These are calculated values, not measured ones: density of states near the Fermi level and Fermi velocity for 7 crystals of two elements, computed with RPBE using PySCF. Before these calculations, the structures had been relaxed with PBEsol. Unlike the other columns, the mean atomic mass comes from the formula, not from the calculations.

| crystal | DOS within 0.2 eV of the Fermi level (states/eV per atom) | mean Fermi velocity (×10⁵ m/s) | mean atomic mass (u) |
|---|---|---|---|
| TiPt (CsCl type) | 1.42 | 3.88 | 121.47 |
| TiFe (CsCl type) | 0.27 | 4.94 | 51.86 |
| MoAs2 (I4/mmm) | 0.67 | 5.61 | 81.93 |
| SnC (NiAs type) | 0.31 | 6.00 | 65.36 |
| InP (rock salt) | 0.52 | 7.21 | 72.90 |
| TiN (rock salt) | 0.41 | 7.24 | 30.94 |
| WMo (Cmmm) | 0.53 | 7.84 | 139.90 |

There is a tendency for the density of states near the Fermi level to be higher where the mean atomic mass is higher. TiFe and TiN go against this: the mean atomic mass of TiFe is higher (51.86 u against 30.94 u), yet its density of states near the Fermi level is lower (0.27 states/eV per atom against 0.41 states/eV per atom).